## A comparison of defect formation energy, outward shift of the neighbours and maximum shift of a host atom for vanadium vacancies

The table below lists the defect formation energy, outward shift of the neighbours and maximum shift of a host atom of 10 vanadium vacancies, all of which were calculated with PET-OMAD-S in UPET.

| crystal | crystal structure | defect | defect formation energy (eV) | mean outward shift of neighbours (Å) | max. shift of a host atom (Å) |
|---|---|---|---|---|---|
| V3Mo5 | Im-3m | V vacancy, cell of 31 atoms | 3.4 | 0.0 | 0.023 |
| V2AlC | P6_3/mmc | V vacancy, cell of 31 atoms | 3.8 | 0.0 | 0.055 |
| TiVC2 | R-3m | V vacancy, cell of 27 atoms | 6.4 | 0.0 | 0.063 |
| TaVC2 | R-3m | V vacancy, cell of 27 atoms | 4.4 | 0.0 | 0.085 |
| Ta2VN3 | P3 | V vacancy (6-fold site), cell of 35 atoms | 3.4 | 0.1 | 0.103 |
| Ta3V3B4 | P2/m | V vacancy (6-fold site), cell of 29 atoms | 4.9 | 0.1 | 0.108 |
| VMoN2 | P-6m2 | V vacancy, cell of 31 atoms | 3.3 | 0.0 | 0.129 |
| HfVN2 | P-6m2 | V vacancy, +2.4% biaxial strain in the (0001) plane, cell of 35 atoms | 2.9 | 0.1 | 0.168 |
| KSc3VP4 | P-43m | V vacancy, cell of 35 atoms | 1.7 | 0.2 | 0.189 |
| V2H | I4_1/amd | V vacancy, cell of 23 atoms | 2.0 | -0.1 | 0.204 |

The maximum shift of a host atom and the defect formation energy appear to be inversely linked, since a larger maximum shift of a host atom generally comes with a lower defect formation energy in this set. One exception can be seen when comparing the V vacancy in Ta3V3B4 with the V vacancy in V3Mo5. Although the V vacancy in Ta3V3B4 has the larger maximum shift of a host atom (0.108 Å against 0.023 Å), its defect formation energy of 4.9 eV is higher than that of the V vacancy in V3Mo5, which is 3.4 eV. Among the 3 crystals that contain carbon, the defect formation energy averages 4.9 eV, whereas the other crystals average 3.1 eV. Only neutral defects are considered, and their energies are relative to the pure elements with which atoms are exchanged.